**The mean nearest-neighbour distance and band gap of crystals that contain indium from calculation**

The table below collects the mean nearest-neighbour distance and band gap of 7 crystals that contain indium, all of which were calculated at the r2SCAN+D4 level with VASP.

```
crystal            mean nearest-neighbour distance (Å)  band gap (eV)
InSe (NiAs type)                                 2.933            0.0
AgInTe2 (P4/mmm)                                 2.969            0.0
AgInTe2 (P-4m2)                                  2.780            0.3
AlGaIn2As4 (Pmm2)                                2.506            0.8
InP (zinc blende)                                2.548            1.1
MgZn2GaInO6 (Pm)                                 1.961            1.4
InAlN2 (P-4m2)                                   1.970            1.6
```

Taken together, the entries show the band gap falling as the mean nearest-neighbour distance grows in most cases, so that a larger mean nearest-neighbour distance mostly goes with a smaller band gap. One pair that goes against it is InP and AlGaIn2As4. Although InP has the larger mean nearest-neighbour distance, 2.548 Å compared with 2.506 Å, its band gap of 1.1 eV is larger than the 0.8 eV of AlGaIn2As4.